**Computed volume per atom and refractive index for a set of crystals of space group R-3**

For 9 crystals of space group R-3, the volume per atom and refractive index were calculated with PBE using Quantum ESPRESSO, and the results are collected in the table below.

```
crystal   volume per atom (Å³)  long-wavelength refractive index
CsBiF6                   21.11                              1.47
InTlF6                   16.84                              1.61
KAsF6                    15.64                              1.34
NaSbO3                   13.70                              1.83
ZnPtF6                   13.26                              1.79
MgCdC2O6                 10.74                              1.76
Al2O3                     9.26                              1.78
Li8ZrO6                   9.08                              1.85
C                         5.64                              2.69
```

The refractive index ranges from 1.34 for KAsF6 to 2.69 for C. On the whole, the refractive index tends to fall as the volume per atom rises. Compare NaSbO3 with MgCdC2O6: the former has the larger volume per atom, at 13.70 Å³ against 10.74 Å³, but its refractive index of 1.83 is higher than the 1.76 of MgCdC2O6. For the 4 entries that contain fluorine, the mean refractive index comes to 1.55. For all other entries it is 1.98.